For this exercise we took 17 films that contain bromine and calculated their band gap and electron affinity with HSE06, using VASP 6.6.1. The results are in the table. We did not relax the structures in this step. They had already been relaxed with PBEsol.

| crystal | crystal structure | film | band gap (eV) | electron affinity (eV) |
|---|---|---|---|---|
| Ge3Br(111) | – | 10 Å, H-capped, Br at the surface | 0.96 | 4.90 |
| Cs2Ga2Br3Cl3(110) | Fmm2 | 15.0 Å | 1.66 | 4.24 |
| Si3Br(111) | – | 9 Å, H-capped, Br at the surface | 1.57 | 4.23 |
| NaAsBrF5(001) | – | 8 Å, Br at the surface | 4.50 | 3.95 |
| Cs2PtBr4F2(110) | – | 8 Å, F at the surface | 2.90 | 3.90 |
| MgSn2Br6(10-10) | P-31m | 12.3 Å | 2.89 | 3.63 |
| LiAg2Br3(100) | Cmmm | 8.4 Å | 2.36 | 3.51 |
| In2IBr(010) | Amm2 | 9.3 Å | 1.82 | 3.37 |
| Tl2BrCl(11-20) | R-3m | 6.8 Å | 2.64 | 3.12 |
| BaBiBrO2(100) | I4mm | 4.1 Å | 3.77 | 2.50 |
| SrCaPBr(110) | P4/mmm | 12.3 Å | 1.18 | 2.48 |
| LiCuBrCl(11-20) | P3m1 | 7.8 Å | 4.12 | 2.39 |
| Na3I2Br(11-20) | P-6m2 | 4.3 Å | 5.07 | 2.19 |
| Rb2CaH3Br(001) | – | 15 Å, Br at the surface | 4.80 | 1.80 |
| Li2BrCl(11-20) | P3m1 | 8.0 Å | 6.53 | 1.60 |
| RbK2Br3(001) | – | 10 Å, K at the surface | 5.40 | 1.49 |
| Cs2RbBr3(001) | – | 10 Å, Cs at the surface | 5.27 | 0.99 |

The electron affinity and the band gap tended to move in opposite directions. Crystals whose electron affinity was larger mostly had a band gap that was smaller. The trend did not hold for every pair. NaAsBrF5(001) had the larger electron affinity (3.95 eV against 2.48 eV), yet its band gap (4.50 eV) was larger than that of SrCaPBr(110) (1.18 eV). Looking down the band gap column, we found the largest value for Li2BrCl(11-20) (6.53 eV) and the smallest for Ge3Br(111) (0.96 eV).